For 8 films with (111) faces, the table gives maximum atomic spin moment and mean nearest-neighbour distance as calculated with PBEsol in the unnamed code.

```json
[
  {"crystal": "GdPt3(111)", "crystal structure": "–", "film": "9 Å, Gd at the surface", "max. spin moment of an atom (μB)": 6.930, "mean nearest-neighbour distance (Å)": 2.827},
  {"crystal": "GdZrPt6(111)", "crystal structure": "–", "film": "9 Å, Zr at the surface", "max. spin moment of an atom (μB)": 6.899, "mean nearest-neighbour distance (Å)": 2.776},
  {"crystal": "MnPt3(111)", "crystal structure": "Cu3Au type", "film": "6.7 Å", "max. spin moment of an atom (μB)": 3.939, "mean nearest-neighbour distance (Å)": 2.711},
  {"crystal": "Ti2Co3Pt15(111)", "crystal structure": "–", "film": "11 Å, Ti at the surface", "max. spin moment of an atom (μB)": 2.044, "mean nearest-neighbour distance (Å)": 2.681},
  {"crystal": "Fe6NiPt(111)", "crystal structure": "–", "film": "8 Å, Ni at the surface", "max. spin moment of an atom (μB)": 2.792, "mean nearest-neighbour distance (Å)": 2.511},
  {"crystal": "TiNi2Si3(111)", "crystal structure": "–", "film": "12 Å, Ti at the surface", "max. spin moment of an atom (μB)": 0.121, "mean nearest-neighbour distance (Å)": 2.318},
  {"crystal": "VNi2Si3(111)", "crystal structure": "–", "film": "12 Å, V at the surface", "max. spin moment of an atom (μB)": 1.171, "mean nearest-neighbour distance (Å)": 2.299},
  {"crystal": "CeB6(111)", "crystal structure": "Pm-3m", "film": "4.7 Å", "max. spin moment of an atom (μB)": 0.488, "mean nearest-neighbour distance (Å)": 1.790}
]
```

A larger mean nearest-neighbour distance tends to go with a larger maximum atomic spin moment. Against this tendency, Ti2Co3Pt15(111) has a larger mean nearest-neighbour distance than Fe6NiPt(111) (2.681 Å against 2.511 Å) and yet a smaller maximum atomic spin moment (2.044 μB against 2.792 μB). The largest mean nearest-neighbour distance in the table belongs to GdPt3(111), 2.827 Å, the smallest to CeB6(111), 1.790 Å.